A table of films that contain indium with their minimum direct gap and ionisation energy

We consider 11 films that contain indium. Their minimum direct gap and ionisation energy, given in the table, are results of PBE calculations carried out in CP2K 2026.2. The structures on which these results rest had been relaxed with LDA beforehand.

```
crystal           crystal structure                    film  minimum direct gap (eV)  ionisation energy (eV)
ScInN2(100)                    C2/m                   6.8 Å                      2.0                     4.0
GaInAsN(11-20)                  R3m                   3.7 Å                      2.0                     5.4
GaInSb2(11-20)                 P3m1                   8.8 Å                      1.3                     4.7
InAgAsI(11-20)                  R3m                   6.5 Å                      1.0                     5.2
ScIn3Te4(100)                 I-42m                   4.1 Å                      1.0                     5.0
GaInSbAs(11-20)                 R3m                   8.5 Å                      0.9                     4.7
In2SbAs(110)                      –  9 Å, As at the surface                      0.7                     4.7
InN(11-20)                 wurtzite                   7.0 Å                      0.7                     5.3
InSb(110)               zinc blende                  13.7 Å                      0.6                     4.4
In2SbP(110)                       –   9 Å, P at the surface                      0.6                     4.9
Al2InBSb4(11-20)                R3m                  10.5 Å                      0.5                     4.5
```

No clear tendency links the minimum direct gap with the ionisation energy in this set of crystals.